**Computed volume per atom and minimum direct gap of crystals that contain boron**

Each of the 6 crystals that contain boron in the table has been treated with PW91 in GPAW, and the volume per atom and minimum direct gap given there are the results of these calculations.

| crystal | structure | volume per atom (Å³) | minimum direct gap (eV) |
|---|---|---|---|
| AlBAs2 | R3m | 18.68 | 0.45 |
| GaBP2 | P3m1 | 16.28 | 0.88 |
| AlBP2 | R3m | 16.21 | 1.43 |
| BP | wurtzite | 11.77 | 2.77 |
| AlBN2 | R3m | 8.36 | 3.99 |
| BN | zinc blende | 5.94 | 8.83 |

Within this set, AlBAs2 shows the largest volume per atom and BN the smallest. Without a single exception, the order of the crystals by minimum direct gap is the opposite of their order by volume per atom. Down the group, the volume per atom climbs without interruption: AlBN2 8.36 Å³, AlBP2 16.21 Å³, AlBAs2 18.68 Å³.